## Calculated volume per atom and maximum zone-centre phonon frequency without LO shift for crystals of three elements

For 7 crystals of three elements we calculated the volume per atom and maximum zone-centre phonon frequency without LO shift with r2SCAN in VASP, and the results are gathered in the table below. While the other values are calculated, the mean atomic mass is read off from the composition given by the formula.

```
crystal               volume per atom (Å³)  max. phonon at Γ, no LO shift (cm⁻¹)  mean atomic mass (u)
YIn3N4 (R-3m)                         13.2                                   587                  61.2
BaSr2O3 (P-3m1)                       18.5                                   432                  60.1
Al4BiP3 (Amm2)                        23.0                                   432                  51.2
YPdBi (half-Heusler)                  25.0                                   158                 134.8
SrAuBi (P6_3/mmc)                     30.1                                   124                 164.5
K4HgAs2 (R-3m)                        38.1                                   229                  72.4
KCaBi (P4/nmm)                        40.9                                   194                  96.1
```

As a rule of thumb for this table, a larger volume per atom goes along with a lower maximum zone-centre phonon frequency without LO shift, though not in every case. The tendency does not hold for K4HgAs2 and YPdBi. Although the volume per atom of K4HgAs2 is larger (38.1 Å³ against 25.0 Å³), its maximum zone-centre phonon frequency without LO shift is higher than that of YPdBi (229 cm⁻¹ against 158 cm⁻¹). The same happens with KCaBi and SrAuBi: although the volume per atom of KCaBi is larger (40.9 Å³ compared with 30.1 Å³), the maximum zone-centre phonon frequency without LO shift of KCaBi is higher, at 194 cm⁻¹ against 124 cm⁻¹ for SrAuBi. Of all the crystals in the table, KCaBi has the largest volume per atom at 40.9 Å³, while YIn3N4 has the smallest at 13.2 Å³.